A look at volume per atom, density and formation energy in crystals of space group P4/nmm

Using MACE 0.3.16 and MACE-MPA-0, we calculated the volume per atom, density and formation energy for 10 crystals of space group P4/nmm, and the table shows the results. One property here is not a result of the calculations at all: the mean atomic mass follows from the formula alone.

| crystal | volume per atom (Å³) | density (g/cm³) | mean atomic mass (u) | formation energy (eV/atom) |
|---|---|---|---|---|
| CaGeBC | 15.00 | 3.8 | 33.9 | 0.1390 |
| Cu2Sb | 16.49 | 8.4 | 83.0 | 0.0159 |
| NiCu | 11.45 | 8.9 | 61.1 | 0.0060 |
| VAu | 15.47 | 13.3 | 124.0 | -0.0063 |
| HfCd | 22.00 | 11.0 | 145.4 | -0.0958 |
| CoNiSn4 | 20.20 | 8.1 | 98.7 | -0.1351 |
| NbVC | 12.31 | 7.0 | 52.0 | -0.4356 |
| TiPdSi | 15.65 | 6.5 | 60.8 | -0.4429 |
| LaAuSb2 | 26.66 | 9.0 | 144.8 | -0.7824 |
| BaSrZrHfO6 | 14.82 | 6.6 | 59.1 | -3.4414 |

Crystals with a higher mean atomic mass tend to have a higher density as well, though not in every case. The trend does not hold for CoNiSn4 and NiCu. With 98.7 u against 61.1 u, CoNiSn4 is the one whose mean atomic mass is higher, but its density is lower (8.1 g/cm³ against 8.9 g/cm³).

At first glance CoNiSn4 should be the denser crystal, since its atoms are heavier than those of NiCu. But each atom also has more space, 20.20 Å³ compared with 11.45 Å³. Because density is mean atomic mass over volume per atom, that larger volume is what puts CoNiSn4 behind. Of all the crystals here, VAu has the highest density (13.3 g/cm³) and CaGeBC the lowest (3.8 g/cm³).